### Table of band gap, mean nearest-neighbour distance and density for crystals of space group C2/c

For 16 crystals of space group C2/c, the band gap, mean nearest-neighbour distance and density were calculated with PBE using Quantum ESPRESSO, and the results are collected in the following table. The column for mean atomic mass comes from the chemical formula alone and not from the calculations.

| crystal | mean atomic mass (u) | band gap (eV) | mean nearest-neighbour distance (Å) | density (g/cm³) |
|---|---|---|---|---|
| ZrTa2C3 | 81.53 | 0.000 | 2.247 | 11.550 |
| LiAuSe2 | 90.46 | 0.000 | 2.541 | 6.928 |
| KMnS2 | 39.54 | 0.186 | 2.469 | 2.650 |
| SiSn | 73.40 | 0.198 | 2.506 | 4.441 |
| LiAuS2 | 67.01 | 0.346 | 2.399 | 5.472 |
| BaSe2 | 98.42 | 0.664 | 2.730 | 4.797 |
| NaLiAg2O2 | 46.28 | 1.076 | 2.112 | 5.185 |
| LiAuO2 | 58.98 | 1.200 | 2.003 | 7.176 |
| KSbS2 | 56.24 | 1.595 | 2.658 | 3.028 |
| Na2LiAgO2 | 32.13 | 1.648 | 2.127 | 3.478 |
| Zn3As2O8 | 36.46 | 2.357 | 1.774 | 4.058 |
| K2GeO3 | 33.14 | 2.600 | 2.067 | 2.779 |
| ScNbO4 | 33.64 | 3.325 | 1.937 | 4.966 |
| NaLiC2 | 13.49 | 3.498 | 1.820 | 1.487 |
| CdP2O6 | 30.04 | 3.913 | 1.608 | 3.671 |
| Al2SiO5 | 20.26 | 5.531 | 1.798 | 3.855 |

The values of density span the interval between NaLiC2, at 1.487 g/cm³, and ZrTa2C3, at 11.550 g/cm³. A higher density usually goes together with a higher mean atomic mass in this table. The comparison of LiAuO2 with BaSe2 runs against this pattern. Although LiAuO2 has a higher density (7.176 g/cm³ versus 4.797 g/cm³), its mean atomic mass of 58.98 u is lower than that of BaSe2 (98.42 u). Despite its heavier atoms, BaSe2 has the lower density. Each atom of BaSe2 takes up 34.1 Å³, while each atom of LiAuO2 takes up 13.6 Å³, and this difference accounts for the result.